### Elastic constant C11 and formation energy in crystals of space group P3m1 that contain sulfur

Values of elastic constant C11 and formation energy are given for 6 crystals of space group P3m1 that contain sulfur. All were obtained from r2SCAN calculations performed with VASP.

```
crystal   C11 (GPa)  formation energy (eV/atom)
Ge3TeSeS      97.21                     -0.1046
Mg2SeS        83.22                     -1.5547
Cd4SeS3       81.21                     -0.7813
Cd2SeS        77.11                     -0.7672
Hg4SeS3       75.31                     -0.1987
Hg2SeS        72.56                     -0.2076
```

The values show no systematic dependence of the formation energy on the elastic constant C11. The highest and lowest values of the formation energy are those of Ge3TeSeS (-0.1046 eV/atom) and Mg2SeS (-1.5547 eV/atom).